The table lists the formation energy, effective electron mass and minimum optical phonon frequency of 12 crystals of space group R3m. We calculate all values with PBEsol in GPAW 26.7.0.

\begin{tabular}{lrrr}
\hline
crystal & formation energy (eV/atom) & electron mass (mₑ) & min. optical phonon at Γ (cm⁻¹) \\
\hline
ZnPbTeSe & -0.31 & 0.4 & 22.6 \\
Sc2CS & -0.86 & 1.5 & 26.1 \\
Mg2AsI & -0.65 & 0.1 & 39.9 \\
MgHgS2 & -0.82 & 0.1 & 44.3 \\
KAsCO & -0.44 & 0.7 & 46.5 \\
ZnPbSeS & -0.47 & 0.5 & 62.0 \\
AlCdPS & -0.62 & 0.2 & 68.0 \\
AlInP2 & -0.38 & 0.3 & 74.9 \\
NaBiSeS & -0.75 & 0.2 & 82.9 \\
VInC2 & 0.68 & 0.7 & 131.7 \\
VAlC2 & 0.21 & 0.7 & 204.3 \\
AlBN2 & -1.01 & 0.4 & 299.2 \\
\hline
\end{tabular}

For this set of crystals, knowing the formation energy tells us little about the minimum optical phonon frequency. At 299.2 cm⁻¹, the minimum optical phonon frequency of AlBN2 is the highest minimum optical phonon frequency in the table. The lowest minimum optical phonon frequency belongs to ZnPbTeSe, with 22.6 cm⁻¹. Averaged over the 4 crystals that contain aluminium, the minimum optical phonon frequency is 161.6 cm⁻¹. For the remaining crystals, the mean is 57.0 cm⁻¹.